## Maximum atomic spin moments across crystals that contain nickel

The numbers below are calculated, not measured: maximum atomic spin moments for 9 crystals that contain nickel, obtained with WC in Quantum ESPRESSO. Before these calculations, the structures had been relaxed with a different method, r2SCAN. The mean atomic mass is listed for reference. It is fixed by the composition, not computed.

```
crystal    structure  max. spin moment of an atom (μB)  mean atomic mass (u)
NiO        rock salt                               1.3                  37.3
Y2NiO4        I4/mmm                               0.5                  42.9
In2NiO4       I4/mmm                               0.4                  50.3
Ta2NiO6     P4_2/mnm                               1.5                  57.4
Fe4Co5Ni      P4/mmm                               2.8                  57.7
SrNiWPbO6      F-43m                               1.6                  63.3
Fe2NiSn        F-43m                               2.8                  72.3
NiWPb2O6       Fm-3m                               1.6                  75.3
FeNiPt2       P4/mmm                               3.2                 126.2
```

Maximum atomic spin moment and mean atomic mass broadly move in the same direction in this set: a larger maximum atomic spin moment tends to come with a higher mean atomic mass. NiO and In2NiO4 go against the trend. The maximum atomic spin moment is larger for NiO (1.3 μB versus 0.4 μB), but the mean atomic mass of NiO (37.3 u) is lower than that of In2NiO4 (50.3 u). The largest maximum atomic spin moment in the table belongs to FeNiPt2 (3.2 μB). The smallest belongs to In2NiO4 (0.4 μB). The mean maximum atomic spin moment is 1.2 μB for the 6 crystals that contain oxygen and 2.9 μB for all the others.